Table of crystals that contain ruthenium with their maximum atomic spin moment and density of states near the Fermi level

For 8 crystals that contain ruthenium, the table gives maximum atomic spin moment and density of states near the Fermi level. Everything in it was computed with optB88-vdW in VASP. For the geometries, I used structures that had already been relaxed with PBEsol, a different method.

\begin{tabular}{lrr}
\hline
crystal & max. spin moment of an atom (μB) & DOS within 0.2 eV of the Fermi level (states/eV per atom) \\
\hline
Sr2RuSnO6 (I4/m) & 1.4 & 0.502 \\
CaRuO3 (cubic perovskite) & 1.1 & 0.504 \\
SrRuO3 (cubic perovskite) & 1.1 & 0.548 \\
RuPbO3 (cubic perovskite) & 0.9 & 0.622 \\
Hf2VRu3Si3 (Amm2) & 0.8 & 0.626 \\
BaRuO3 (cubic perovskite) & 0.9 & 0.659 \\
Ta2VRu3Si3 (Amm2) & 0.3 & 0.758 \\
Co3Pd2RuSi3 (Amm2) & 0.8 & 0.873 \\
\hline
\end{tabular}

Broadly, the crystals with a higher density of states near the Fermi level are the ones with a smaller maximum atomic spin moment, though there are exceptions. One exception is BaRuO3 compared with Hf2VRu3Si3: the density of states near the Fermi level of BaRuO3 is higher (0.659 states/eV per atom against 0.626 states/eV per atom), but its maximum atomic spin moment is larger, at 0.9 μB against 0.8 μB.

For the 5 crystals that contain oxygen, the mean density of states near the Fermi level is 0.567 states/eV per atom. For all the others it is 0.752 states/eV per atom. For CaRuO3 0.504 states/eV per atom, SrRuO3 0.548 states/eV per atom, BaRuO3 0.659 states/eV per atom, where only one element is replaced by the next one down its group, the density of states near the Fermi level increases steadily. At the top end for density of states near the Fermi level is Co3Pd2RuSi3 with 0.873 states/eV per atom. At the bottom is Sr2RuSnO6 with 0.502 states/eV per atom.